Calculated maximum zone-centre phonon frequency without LO shift, formation energy and lattice parameter a for crystals of space group P-6m2

The rows hold 9 crystals of space group P-6m2. Their maximum zone-centre phonon frequency without LO shift, formation energy and lattice parameter a are calculated values, obtained with optB88-vdW in SIESTA. Unlike the other values, mean atomic mass is taken directly from the formula.

| crystal | max. phonon at Γ, no LO shift (cm⁻¹) | formation energy (eV/atom) | a (Å) | mean atomic mass (u) |
|---|---|---|---|---|
| GaInS2 | 332 | -0.778 | 3.80 | 62 |
| MoTeSe | 319 | -0.426 | 3.48 | 101 |
| WMoSe4 | 334 | -0.618 | 3.35 | 99 |
| TaNbP2 | 391 | -0.952 | 3.34 | 84 |
| TaCrS4 | 447 | -1.066 | 3.22 | 60 |
| WMoS4 | 451 | -1.182 | 3.20 | 68 |
| TaNbC2 | 672 | -0.317 | 3.06 | 74 |
| TaNbN2 | 604 | -1.553 | 2.96 | 75 |
| WMoO4 | 717 | -2.182 | 2.83 | 57 |

The maximum zone-centre phonon frequency without LO shift of WMoO4 is the highest here, at 717 cm⁻¹. That of MoTeSe is the lowest, at 319 cm⁻¹. Lattice parameter a and maximum zone-centre phonon frequency without LO shift run in opposite directions, as a rule. A larger lattice parameter a mostly comes with a lower maximum zone-centre phonon frequency without LO shift. Exceptions exist. Take GaInS2: its lattice parameter a, 3.80 Å, is larger than that of MoTeSe, 3.48 Å. Yet its maximum zone-centre phonon frequency without LO shift, 332 cm⁻¹, is higher than that of MoTeSe, 319 cm⁻¹. Going down a group gives WMoO4 717 cm⁻¹, WMoS4 451 cm⁻¹, WMoSe4 334 cm⁻¹. The maximum zone-centre phonon frequency without LO shift goes down every time.